Below are mean nearest-neighbour distance, work function and surface energy of 7 films with (111) faces, calculated with PBEsol using GPAW 26.7.0.

\begin{tabular}{lrrrrr}
\hline
crystal & crystal structure & film & mean nearest-neighbour distance (Å) & work function (eV) & surface energy (J/m²) \\
\hline
Ag3Pt(111) & Cu3Au type & 6.9 Å & 2.802 & 5.0 & 1.2 \\
Cu(111) & fcc & 6.2 Å & 2.506 & 4.9 & 1.6 \\
LaB6(111) & Pm-3m & 7.2 Å & 1.827 & 4.5 & 1.8 \\
Al2Pt(111) & antifluorite & 10.2 Å & 2.515 & 4.3 & 1.3 \\
LuIn3(111) & Cu3Au type & 10.4 Å & 3.134 & 4.1 & 0.8 \\
LiAl3(111) & Cu3Au type & 9.3 Å & 2.808 & 4.0 & 0.9 \\
Rb2WCl6(111) & Fm-3m & 5.7 Å & 2.582 & 4.0 & 0.1 \\
\hline
\end{tabular}

At 3.134 Å, the mean nearest-neighbour distance of LuIn3(111) is the largest here. The mean nearest-neighbour distance of LaB6(111), 1.827 Å, is the smallest. Where the mean nearest-neighbour distance is larger, the surface energy is mostly lower. LiAl3(111) breaks the pattern relative to Rb2WCl6(111), with a larger mean nearest-neighbour distance (2.808 Å vs 2.582 Å) but a higher surface energy (0.9 J/m² vs 0.1 J/m²).